Using the unnamed code with r2SCAN, the formation energy and mean nearest-neighbour distance were calculated for 13 crystals that contain vanadium, and the results are collected below.

```
crystal           formation energy (eV/atom)  mean nearest-neighbour distance (Å)
VPdPt (Fmm2)                           −0.46                                 2.68
VGe2 (I4/mmm)                          −0.08                                 2.64
VW3Si6Ge2 (C2/m)                       −0.21                                 2.59
ZrHfV4 (Cm)                             0.06                                 2.59
TaVSi4 (C222)                          −0.44                                 2.51
V12AlSn3 (Fm-3)                        −0.13                                 2.46
TaVS5 (Cmmm)                           −0.52                                 2.25
VAlC2 (R-3m)                           −0.13                                 2.08
Ti7VC4 (R3m)                           −0.75                                 2.06
VBe3O4 (Pm-3m)                         −2.06                                 1.95
VRu2WO8 (Cmmm)                         −1.80                                 1.92
V3MoO8 (Cm)                            −2.42                                 1.83
V2O5 (C2/c)                            −2.43                                 1.69
```

The formation energy ranges from −2.43 eV/atom for V2O5 to 0.06 eV/atom for ZrHfV4. Crystals with a higher formation energy tend to have a larger mean nearest-neighbour distance as well. The tendency does not hold for V12AlSn3 compared with VPdPt. Although the formation energy of V12AlSn3 is higher, −0.13 eV/atom as opposed to −0.46 eV/atom, its mean nearest-neighbour distance of 2.46 Å is smaller than the 2.68 Å of VPdPt.